**Computed electron affinity, ionisation energy and band gap across films with (110) faces**

We report the electron affinity, ionisation energy and band gap of 7 films with (110) faces, calculated at the r2SCAN+rVV10 level with VASP 6.6.1. The geometries used here come from earlier relaxations with r2SCAN.

| crystal | crystal structure | film | electron affinity (eV) | ionisation energy (eV) | band gap (eV) |
|---|---|---|---|---|---|
| GaInS3(110) | C2/m | 11.0 Å | 5.3 | 5.758 | 0.479 |
| HgS(110) | zinc blende | 8.3 Å | 4.8 | 5.792 | 0.977 |
| TaC(110) | zinc blende | 6.8 Å | 4.1 | 4.394 | 0.285 |
| CdSe(110) | zinc blende | 8.6 Å | 4.3 | 6.008 | 1.742 |
| HgSe(110) | zinc blende | 17.4 Å | 5.2 | 5.483 | 0.295 |
| BeSnAs2(110) | I-42d | 15.8 Å | 4.6 | 5.142 | 0.573 |
| ZnS(110) | zinc blende | 5.7 Å | 3.4 | 6.242 | 2.835 |

Crystals with a higher ionisation energy tend to have a larger band gap as well. An exception appears for GaInS3(110) and BeSnAs2(110), where GaInS3(110) has the higher ionisation energy (5.758 eV against 5.142 eV) but a smaller band gap (0.479 eV against 0.573 eV). The 3 crystals that contain sulfur have a mean ionisation energy of 5.931 eV, compared with 5.257 eV for the rest.